## Substitution energy, distance to the site's neighbours and change in volume per atom of vanadium-doped crystals

We calculated the substitution energy, distance to the site's neighbours and change in volume per atom of 10 vanadium-doped crystals. The method was PBEsol, and the runs were done in VASP.

| crystal | crystal structure | defect | substitution energy (eV) | mean distance to neighbours (Å) | change in volume (%) |
|---|---|---|---|---|---|
| ZrTaC2 | P-3m1 | V-doped, cell of 36 atoms | 1.465 | 2.2050 | -1.8 |
| TiTaNb2C2 | P3m1 | V-doped, cell of 24 atoms | 0.412 | 2.0516 | -1.3 |
| TaNbC | P3m1 | V-doped, cell of 27 atoms | 0.361 | 2.0845 | -1.1 |
| WSnO5 | Pm | V-doped, cell of 28 atoms | 1.264 | 2.0183 | -1.1 |
| HfTiB4 | P6/mmm | V-doped, cell of 24 atoms | 1.150 | 2.3512 | -1.0 |
| Ta2C | CdI2 type | V-doped, cell of 27 atoms | 0.495 | 2.0912 | -1.0 |
| NbAl3 | I4/mmm | V-doped, cell of 36 atoms | 0.682 | 2.7812 | -0.8 |
| Ti2MnCo | Heusler | V-doped, cell of 32 atoms | 0.526 | 2.4978 | -0.5 |
| TaNbAl12Mo2 | Pmmm | V-doped, cell of 32 atoms | -0.189 | 2.7576 | -0.3 |
| ZnCd3Se4 | P-43m | V-doped, cell of 32 atoms | 1.457 | 2.4669 | 0.6 |

Put the change in volume per atom next to the distance to the site's neighbours. Where the change in volume per atom is larger, the distance to the site's neighbours is mostly larger as well. Not every pair follows this. For V-doped ZnCd3Se4, the change in volume per atom is 0.6 %, above the -0.8 % of V-doped NbAl3. But the distance to the site's neighbours of V-doped ZnCd3Se4 is 2.4669 Å, which is smaller than the 2.7812 Å of V-doped NbAl3. 4 of the crystals contain carbon. Their average distance to the site's neighbours comes to 2.1081 Å. The other crystals average 2.4788 Å. These are neutral defects. Their energies count atoms as exchanged with the pure elements.